For 16 crystals of three elements, the band gap and effective hole mass were calculated with the unnamed code at the r2SCAN+D4 level and are given in the table.

```
crystal   structure  band gap (eV)  hole mass (mₑ)
MgHg3S4        P3m1           0.45             0.2
SrCd2O3        Immm           0.54             1.1
B2PN          P-6m2           0.56             0.1
Al2AsP       P2_1/m           0.60             0.2
In3AsP2       I-4m2           0.74             0.1
Bi4Se3S3       P2/m           0.84             0.5
In4Se3S        P3m1           0.92             0.3
B6P5N          P31m           0.99             0.4
In2SeS        P-3m1           1.06             0.3
Ga3InSe4     P2_1/m           1.23             0.3
K2BaSi4        Ima2           1.39             1.1
Al2In3P5      I-4m2           1.66             0.3
SrZn2O3        Immm           1.90             1.0
MgIn2O4      spinel           2.64             1.4
Sr3Al2O6     I4/mmm           2.67             1.1
SrCa2O3        Immm           3.41             1.2
```

A larger band gap usually goes together with a larger effective hole mass in this table. One exception is In2SeS. Its band gap is larger than that of SrCd2O3 (1.06 eV against 0.54 eV), but its effective hole mass, 0.3 mₑ, is smaller than that of SrCd2O3, 1.1 mₑ. The mean band gap is 2.23 eV for the 5 crystals that contain oxygen and 0.95 eV for all other crystals in the table. The band gap ranges from 0.45 eV for MgHg3S4 to 3.41 eV for SrCa2O3.